Films that contain palladium: calculated surface energy and mean nearest-neighbour distance

The table below collects the surface energy and mean nearest-neighbour distance of 9 films that contain palladium, all of which were calculated at the PET-OMAD-S level with UPET.

```
crystal          crystal structure   film  surface energy (J/m²)  mean nearest-neighbour distance (Å)
Au3Pd(100)                  I4/mmm  6.1 Å                    1.4                               2.8047
HgPd(110)                   P4/mmm  8.5 Å                    1.0                               2.7771
PdPt(11-20)                   R-3m  8.2 Å                    2.1                               2.6546
SrPd2As2(100)               P4/nmm  6.6 Å                    0.8                               2.6210
Cu2AuPdSn2(100)               I4mm  6.0 Å                    1.0                               2.6026
BaPd2As2(100)               I4/mmm  4.5 Å                    0.6                               2.5780
PdTeSe(11-20)                 P3m1  7.8 Å                    0.8                               2.5452
NbPdSi(001)                   Pnma  7.4 Å                    2.3                               2.4932
PdPtSiGe(010)               Pmc2_1  6.1 Å                    1.7                               2.4055
```

No consistent connection between the mean nearest-neighbour distance and the surface energy emerges from these data. The surface energy spans the range from 0.6 J/m² for BaPd2As2(100) to 2.3 J/m² for NbPdSi(001).